Computed mean nearest-neighbour distance, density of states near the Fermi level and Fermi velocity of selected crystals with the fcc structure

The table lists the mean nearest-neighbour distance, density of states near the Fermi level and Fermi velocity of 11 crystals with the fcc structure, calculated with AM05 in Quantum ESPRESSO.

| crystal | mean nearest-neighbour distance (Å) | DOS within 0.2 eV of the Fermi level (states/eV per atom) | mean Fermi velocity (×10⁵ m/s) |
|---|---|---|---|
| Ag | 2.87 | 0.26 | 14.18 |
| Cu | 2.51 | 0.30 | 10.82 |
| Ru | 2.66 | 1.02 | 7.09 |
| Mo | 2.80 | 1.24 | 5.63 |
| Nb | 2.94 | 1.46 | 5.28 |
| Hf | 3.13 | 1.43 | 4.71 |
| La | 3.66 | 1.78 | 4.50 |
| Pt | 2.76 | 1.77 | 4.37 |
| Mn | 2.44 | 1.42 | 4.16 |
| Y | 3.53 | 1.52 | 3.57 |
| Ni | 2.44 | 1.62 | 2.95 |

Of the crystals listed, La has the highest density of states near the Fermi level, at 1.78 states/eV per atom, and Ag the lowest, at 0.26 states/eV per atom. A higher density of states near the Fermi level mostly goes with a lower Fermi velocity. One departure from this is found for La compared with Y. The density of states near the Fermi level is higher for La (1.78 states/eV per atom against 1.52 states/eV per atom), but the Fermi velocity is higher (4.50 ×10⁵ m/s against 3.57 ×10⁵ m/s).